Elastic constant C33 and c-axis thermal expansion coefficient at 300 K of crystals of space group I4/mmm

For 10 crystals of space group I4/mmm, the elastic constant C33 and c-axis thermal expansion coefficient at 300 K were calculated with PBEsol. The calculations were run in VASP, and the results are collected in the table below.

| crystal | C33 (GPa) | c-axis thermal expansion coefficient at 300 K (×10⁻⁶/K) |
|---|---|---|
| K2HgO2 | 101 | 8.63 |
| Ca2As | 119 | 11.34 |
| Hf2Cd | 132 | 3.30 |
| Al3Ag | 166 | 19.31 |
| LuAg2 | 166 | 14.63 |
| ScCu2 | 185 | 11.37 |
| InAu2 | 237 | 17.66 |
| VAl3 | 276 | 10.77 |
| TiMo2 | 344 | 4.29 |
| VSi2 | 422 | 8.64 |

The elastic constant C33 ranges from 101 GPa for K2HgO2 to 422 GPa for VSi2. The elastic constant C33 does not follow the c-axis thermal expansion coefficient at 300 K in any evident way. With c-axis thermal expansion coefficients at 300 K of 8.63 ×10⁻⁶/K and 8.64 ×10⁻⁶/K, K2HgO2 and VSi2 are close in c-axis thermal expansion coefficient at 300 K. In elastic constant C33 they are far apart, at 101 GPa and 422 GPa.